The mean nearest-neighbour distance and density of 7 crystals that contain sodium were computed with PET-OMat-S in UPET. The table collects the results.

| crystal | structure | mean nearest-neighbour distance (Å) | density (g/cm³) |
|---|---|---|---|
| Na5BrCl4 | R-3m | 2.87 | 2.33 |
| Na2SnCl6 | Fm-3m | 2.70 | 2.51 |
| Na2SeO3 | P321 | 1.97 | 3.19 |
| Na3Au | Fm-3m | 3.20 | 4.40 |
| NaVO2 | C2/m | 2.16 | 3.97 |
| Na2MgSe2 | Ibam | 2.71 | 2.90 |
| Na3CrCl6 | P-31c | 2.50 | 2.21 |

No clear relation between the mean nearest-neighbour distance and the density is apparent in these data. At 3.20 Å, the mean nearest-neighbour distance of Na3Au is the largest in the set. The mean nearest-neighbour distance of Na2SeO3 is the smallest, at 1.97 Å.